Computed values for films with (110) faces: density of states near the Fermi level and work function

Using PBEsol as implemented in GPAW 26.7.0, the density of states near the Fermi level and work function were computed for 14 films with (110) faces. The table summarizes these values.

| crystal | crystal structure | film | DOS within 0.2 eV of the Fermi level (states/eV per atom) | work function (eV) |
|---|---|---|---|---|
| VIr(110) | – | 8 Å, Ir at the surface | 1.32 | 4.907 |
| ScAg(110) | – | 7 Å, Sc at the surface | 1.21 | 3.614 |
| MnNi(110) | CsCl type | 6.1 Å | 0.82 | 4.684 |
| ZrCd2(110) | I4/mmm | 11.0 Å | 0.79 | 4.010 |
| CaHg(110) | – | 10 Å, Hg at the surface | 0.75 | 3.287 |
| Hf3Ni5Pd2Si5(110) | – | 10 Å, Pd at the surface | 0.72 | 4.665 |
| ZrTiSi4(110) | F222 | 8.5 Å | 0.61 | 4.037 |
| TiOs(110) | CsCl type | 13.0 Å | 0.60 | 4.747 |
| Nb3VC4(110) | – | 13 Å, V at the surface | 0.51 | 4.331 |
| Al3In2Ni5(110) | – | 10 Å, In at the surface | 0.51 | 4.228 |
| LuS(110) | rock salt | 7.5 Å | 0.45 | 3.205 |
| AuSn(110) | – | 15 Å, Sn at the surface | 0.44 | 4.401 |
| LiMgPtSn(110) | F-43m | 9.1 Å | 0.33 | 3.610 |
| InN(110) | rock salt | 8.2 Å | 0.24 | 4.521 |

Sorting the crystals by work function reveals no consistent pattern in their density of states near the Fermi level. A similar work function does not guarantee a similar density of states near the Fermi level. For ScAg(110) the two values are 3.614 eV and 1.21 states/eV per atom, and for LiMgPtSn(110) they are 3.610 eV and 0.33 states/eV per atom.